Calculated minimum direct gap, volume per atom and density for crystals of four elements

The table below lists the minimum direct gap, volume per atom and density of 7 crystals of four elements, calculated with optB88-vdW in SIESTA 5.4.2. The mean atomic mass column does not come from the calculations but from the chemical formula.

```
crystal,structure,mean atomic mass (u),minimum direct gap (eV),volume per atom (Å³),density (g/cm³)
Bi2Te2ICl,P3m1,139,1.01,36.5,6.332
Zn2GaCuTe4,I-42m,97,0.47,28.8,5.590
LiLu4ScS8,F-43m,72,1.92,23.7,5.038
Ba2ZrSnO6,Fm-3m,58,3.50,14.9,6.471
Sr2HfSnO6,I4/m,57,3.70,13.9,6.812
LaYAl2O6,P-3m1,38,3.65,13.0,4.842
LuAlGa2O6,R3,44,2.91,10.8,6.750
```

The smallest minimum direct gap belongs to Zn2GaCuTe4, at 0.47 eV. The largest belongs to Sr2HfSnO6, at 3.70 eV. Crystals with a higher mean atomic mass mostly have a smaller minimum direct gap. Bi2Te2ICl and Zn2GaCuTe4 go against this. The mean atomic mass of Bi2Te2ICl is higher (139 u against 97 u), but its minimum direct gap is larger than that of Zn2GaCuTe4 (1.01 eV against 0.47 eV). The 4 crystals that contain oxygen have a mean minimum direct gap of 3.44 eV, the others one of 1.13 eV.